# Minimum direct gap and effective electron mass across crystals that contain antimony

The table below lists minimum direct gap and effective electron mass for 11 crystals that contain antimony, all calculated with LDA in GPAW 26.7.0. The structures used here were relaxed with PBE first.

| crystal | structure | minimum direct gap (eV) | electron mass (mₑ) |
|---|---|---|---|
| B4Sb2AsP | P-42m | 0.861 | 0.32 |
| Al4Sb3As | P-4m2 | 0.783 | 0.09 |
| TaFeSb | half-Heusler | 1.320 | 0.33 |
| KSbS2 | R-3m | 1.300 | 0.23 |
| Ta3SbO10 | Pm | 1.634 | 0.64 |
| Al3SbAs2 | P3m1 | 0.380 | 0.08 |
| Al6Sb2As3P | Cm | 0.875 | 0.35 |
| PbSbAsO6 | P312 | 2.291 | 0.36 |
| Ca2SbF | R-3m | 0.727 | 0.26 |
| B4Sb2AsP | Pm | 0.689 | 0.30 |
| Al4Sb2AsP | P-42m | 0.558 | 0.12 |

- The minimum direct gap runs from 0.380 eV for Al3SbAs2 up to 2.291 eV for PbSbAsO6.
- On the whole, crystals with a larger effective electron mass also have a larger minimum direct gap, though not every pair follows this.
- Compare B4Sb2AsP (P-42m) with KSbS2: effective electron mass is 0.32 mₑ and 0.23 mₑ, minimum direct gap is 0.861 eV and 1.300 eV. So B4Sb2AsP (P-42m) has the larger effective electron mass but the smaller minimum direct gap.
- If we group the 4 crystals that contain aluminium on their own, their minimum direct gap averages 0.649 eV. The others average 1.260 eV.